The table lists the Young's modulus, volume per atom and density of 9 crystals of the CsCl type, calculated with vdW-DF-cx in SIESTA. The mean atomic mass given in the table is obtained from the formula, not from the calculations.

```
crystal,Young's modulus (GPa),volume per atom (Å³),density (g/cm³),mean atomic mass (u)
LuMg,61,25.010,6.615,99.64
LuAu,125,21.048,14.671,185.97
TaNb,136,17.725,12.828,136.93
VRu,212,13.278,9.505,76.01
FeRh,208,13.216,9.973,79.38
VFe,185,11.541,7.682,53.39
VMn,355,11.511,7.637,52.94
AlCo,278,11.481,6.213,42.96
MnCo,281,11.234,8.416,56.94
```

Of all crystals in the table, VMn has the highest Young's modulus, at 355 GPa. LuMg has the lowest, at 61 GPa. Crystals with a higher Young's modulus mostly have a smaller volume per atom. VRu has a higher Young's modulus than VFe (212 GPa against 185 GPa), but its volume per atom is larger (13.278 Å³ against 11.541 Å³).